Calculated with PET-MAD-S 1.6 in UPET 0.3.1, the mean nearest-neighbour distance and minimum optical phonon frequency of 10 crystals of space group Fmmm are collected in the table below. The column for mean atomic mass follows from each formula and is not an output of the calculations.

\begin{tabular}{lrrr}
\hline
crystal & mean atomic mass (u) & mean nearest-neighbour distance (Å) & min. optical phonon at Γ (cm⁻¹) \\
\hline
SiC & 20.05 & 1.745 & 290 \\
V2F & 40.29 & 1.907 & 159 \\
Nb2F & 68.27 & 2.074 & 139 \\
VW2Si4Ge2 & 75.14 & 2.592 & 133 \\
Ta2F & 126.97 & 2.068 & 89 \\
NbMo4 & 95.34 & 2.719 & 82 \\
Nb2W3 & 147.47 & 2.755 & 59 \\
Ti2W5 & 144.99 & 2.737 & 35 \\
AgMo4 & 98.33 & 2.693 & 33 \\
GaInTeSe & 97.78 & 2.698 & -34 \\
\hline
\end{tabular}

- Crystals with a higher minimum optical phonon frequency mostly have a smaller mean nearest-neighbour distance, though not in every case.
- One exception: Nb2W3 has the higher minimum optical phonon frequency (59 cm⁻¹ against −34 cm⁻¹ for GaInTeSe), yet its mean nearest-neighbour distance (2.755 Å) is larger than that of GaInTeSe (2.698 Å).
- Minimum optical phonon frequency ranges from −34 cm⁻¹ for GaInTeSe up to 290 cm⁻¹ for SiC.
- Minimum optical phonon frequency decreases at every step of the series V2F 159 cm⁻¹, Nb2F 139 cm⁻¹, Ta2F 89 cm⁻¹, where a single element moves down its group.

Per the usual convention, the table gives imaginary phonon frequencies as negative numbers. Should any appear for a structure, that structure is unstable in the form listed.